Elastic constant C11, Poisson's ratio, bulk modulus and lattice parameter a for a set of crystals of space group I4mm that contain indium

The table lists the elastic constant C11, Poisson's ratio, bulk modulus and lattice parameter a of 6 crystals of space group I4mm that contain indium. All values were calculated with PET-OMAD-S in UPET 0.3.1.

```
crystal     C11 (GPa)  Poisson's ratio  bulk modulus (GPa)  a (Å)
SrMg2ZnIn       39.17            0.361               36.73  4.480
SrMg2AlIn       41.99            0.327               37.56  4.576
SrMg2InSn       56.17            0.258               37.83  4.664
SrMg2InGe       65.62            0.232               41.33  4.526
AlIn6As2P5     124.31            0.311               65.20  3.815
YScInN3        319.12            0.245              169.78  3.310
```

YScInN3 has the highest bulk modulus, 169.78 GPa. SrMg2ZnIn has the lowest bulk modulus, 36.73 GPa. The order by bulk modulus and the order by elastic constant C11 agree without exception.